Each row is one of 12 crystals that contain carbon. The columns give the elastic constant C13 and Young's modulus. These are calculated values (PET-OMat-S, UPET).

| crystal | structure | C13 (GPa) | Young's modulus (GPa) |
|---|---|---|---|
| Nb2GaC | P6_3/mmc | 134.94 | 244.8 |
| TiSi3C4 | P-4m2 | 122.34 | 221.2 |
| HfCrC | P3m1 | 79.85 | 169.2 |
| Ti3Mo2C2N3 | R3m | 200.55 | 343.8 |
| TaNbC2 | P4/mmm | 141.22 | 423.3 |
| V3C2F | P-4m2 | 86.24 | 225.4 |
| Li2P2C | I4/mmm | 15.91 | 14.8 |
| HfNb3Mo2C3 | P3m1 | 132.74 | 233.9 |
| AlMo3C2 | P6_3/mmc | 168.07 | 267.8 |
| CrMoCN | P-6m2 | 215.18 | 529.8 |
| Ti6CrAlC4 | P-6m2 | 102.00 | 263.2 |
| TaNbW2CN3 | P4mm | 182.38 | 280.4 |

The Young's modulus spans from 14.8 GPa for Li2P2C to 529.8 GPa for CrMoCN. Compare the Young's modulus and elastic constant C13 columns. Mostly, where the Young's modulus is higher, the elastic constant C13 is higher too. Take TaNbC2 and TaNbW2CN3. The Young's modulus of TaNbC2 is higher (423.3 GPa vs. 280.4 GPa), but its elastic constant C13 is lower (141.22 GPa vs. 182.38 GPa). This goes against the trend. The mean Young's modulus is 384.7 GPa for the 3 crystals that contain nitrogen. It is 229.3 GPa for the remaining crystals.